The table below lists the ionisation energy, electron affinity and band gap of 12 films with (110) faces that contain phosphorus, calculated with HSE06@PBE in GPAW. Structures used here had been relaxed beforehand with PBEsol.

```
crystal         crystal structure                     film  ionisation energy (eV)  electron affinity (eV)  band gap (eV)
InB3P4C8(110)                   –  11 Å, In at the surface                     4.9                    4.21           0.70
BPC2(110)                  P222_1                   11.4 Å                     5.2                    4.41           0.79
In5Sb2P3(110)                   –  10 Å, Sb at the surface                     4.5                    3.73           0.81
Ga2AsP(110)                 I-42d                    5.9 Å                     5.5                    4.69           0.86
LiZn2AgP2(110)                  –   8 Å, Ag at the surface                     4.9                    3.73           1.18
Al3P2N(110)                     –   12 Å, N at the surface                     5.3                    3.95           1.32
Ga5As2P3(110)                   –  10 Å, As at the surface                     5.4                    4.00           1.41
AlGaInP3(110)              C222_1                    5.3 Å                     5.0                    3.29           1.68
AlP(110)              zinc blende                    7.7 Å                     6.3                    4.16           2.10
Li4PC2N3(110)                Amm2                    8.0 Å                     5.5                    1.52           3.96
Na2PS3(110)                  C2/m                    5.6 Å                     5.7                    1.64           4.08
Mg2P2O7(110)                 C2/m                   15.0 Å                     8.7                    1.90           6.83
```

- Ionisation energy ranges from 4.5 eV for In5Sb2P3(110) up to 8.7 eV for Mg2P2O7(110).
- By and large, ionisation energy increases along with band gap across these crystals.
- One exception: AlGaInP3(110) has the larger band gap (1.68 eV against 0.86 eV for Ga2AsP(110)), yet its ionisation energy (5.0 eV) is lower than that of Ga2AsP(110) (5.5 eV).
- Splitting the table, the 3 crystals that contain indium average 4.8 eV in ionisation energy, while the remaining ones average 5.8 eV.